Computed change in volume per atom and maximum gap near the Fermi level for a set of strontium-doped crystals

For 11 strontium-doped crystals, the change in volume per atom and maximum gap near the Fermi level were calculated with PBEsol, using GPAW 26.7.0. The table collects the results.

| crystal | crystal structure | defect | change in volume (%) | max. gap near the Fermi level (eV) |
|---|---|---|---|---|
| KCrS2 | R-3m | Sr-doped, cell of 28 atoms | -1.649 | 0.70 |
| K3LiGe4 | Pnma | Sr-doped, cell of 32 atoms | -1.116 | 0.82 |
| Ba3Sc2S6 | I4/mmm | Sr-doped, cell of 33 atoms | -0.661 | 0.96 |
| KMgP | P4/nmm | Sr-doped, cell of 24 atoms | -0.284 | 1.55 |
| KMnF3 | cubic perovskite | Sr-doped, cell of 40 atoms | 1.232 | 1.94 |
| KLiTe | P4/nmm | Sr-doped, cell of 24 atoms | 0.559 | 2.29 |
| RbKH2 | P4/mmm | Sr-doped, cell of 32 atoms | -0.099 | 2.33 |
| Mg2OsH6 | Fm-3m | Sr-doped, cell of 36 atoms | 6.183 | 3.07 |
| K3ZnH5 | I4/mcm | Sr-doped, cell of 36 atoms | -1.945 | 3.27 |
| NaI | I4/mmm | Sr-doped, −1.2% biaxial strain in the (001) plane, cell of 32 atoms | 2.478 | 3.57 |
| CsRbNaScF6 | F-43m | Sr-doped, cell of 40 atoms | -2.609 | 6.92 |

The largest change in volume per atom belongs to Sr-doped Mg2OsH6 (6.183 %), the smallest change in volume per atom to Sr-doped CsRbNaScF6 (-2.609 %). Sorting by change in volume per atom leaves the maximum gap near the Fermi level without a recognisable pattern.